In this table you will find 13 crystals that contain tellurium. I computed their band gaps with G0W0@PBE, running VASP. The geometries used here come from an earlier relaxation with PBE+D3(BJ), which is a different method. I have included the mean atomic mass, but it was not calculated in the same sense as the other columns. It comes from the formula alone. Whether all of these crystals can actually be made is not something these calculations reveal, and some are known only on paper.

\begin{tabular}{lrrr}
\hline
crystal & structure & mean atomic mass (u) & band gap (eV) \\
\hline
AlGa3Te2SeS & P3m1 & 75.3 & 1.11 \\
W3MoTe2Se6 & Pmm2 & 114.7 & 1.08 \\
WMo3Te2Se4S2 & Pm & 92.2 & 1.03 \\
LaAlTe3 & P3m1 & 109.7 & 1.03 \\
W2TeSe3 & P3m1 & 122.0 & 1.01 \\
WMo3Te2Se6 & Pm & 100.1 & 0.97 \\
LaInTe3 & P3m1 & 127.3 & 0.97 \\
WMo3Te2SeS5 & Pm & 80.5 & 0.87 \\
Mo2TeSe2S & P3m1 & 84.9 & 0.85 \\
WMoTe2S2 & P3m1 & 99.9 & 0.75 \\
WMo3Te2S6 & Pm & 76.6 & 0.67 \\
LaGaTe3 & P3m1 & 118.3 & 0.58 \\
BiSb3Te2Se4 & Pm & 114.5 & 0.42 \\
\hline
\end{tabular}

The band gap ranges from 0.42 eV for BiSb3Te2Se4 up to 1.11 eV for AlGa3Te2SeS. Knowing the band gap of a crystal in this table tells us little about its mean atomic mass. The band gap hardly separates WMo3Te2Se4S2 from W2TeSe3, at 1.03 eV and 1.01 eV, while the mean atomic mass does, at 92.2 u and 122.0 u. Consider LaAlTe3 1.03 eV, LaGaTe3 0.58 eV, LaInTe3 0.97 eV. Each step replaces an element by the next one down the same group, but the band gap does not follow a single direction.